# Table of mean nearest-neighbour distance and net spin moment per atom for crystals that contain hafnium

We look at 9 crystals that contain hafnium in this table. The mean nearest-neighbour distance and net spin moment per atom were calculated with PBEsol, using the unnamed plane-wave code. The column for mean atomic mass needs no calculation. The formula gives it directly.

| crystal | mean atomic mass (u) | mean nearest-neighbour distance (Å) | net moment per atom (μB) |
|---|---|---|---|
| HfTi2VO8 (Pmm2) | 37.76 | 1.93 | 0.1 |
| Hf2VMo2N5 (R3m) | 66.99 | 2.13 | 0.0 |
| HfTiTa2O8 (C222) | 59.69 | 2.01 | 0.1 |
| Hf2Cr3N5 (I4/mmm) | 58.30 | 2.03 | 0.7 |
| HfVSiC (R3m) | 67.38 | 2.23 | 0.1 |
| BaHfFe2O6 (P4/mmm) | 52.35 | 2.01 | 0.4 |
| Hf2TiVO8 (P-1) | 48.65 | 1.95 | 0.1 |
| SrHfFe2O6 (Imm2) | 47.38 | 1.98 | 0.6 |
| Hf2CrCN2 (P3m1) | 74.83 | 2.15 | 0.3 |

Crystals with a higher mean atomic mass tend to have a larger mean nearest-neighbour distance as well. The tendency does not always hold. For HfTiTa2O8 the mean atomic mass is 59.69 u, for Hf2Cr3N5 it is 58.30 u. The mean nearest-neighbour distance of HfTiTa2O8 is 2.01 Å, which is smaller than the 2.03 Å of Hf2Cr3N5. Of all crystals here, HfVSiC has the largest mean nearest-neighbour distance: 2.23 Å. HfTi2VO8 has the smallest mean nearest-neighbour distance: 1.93 Å.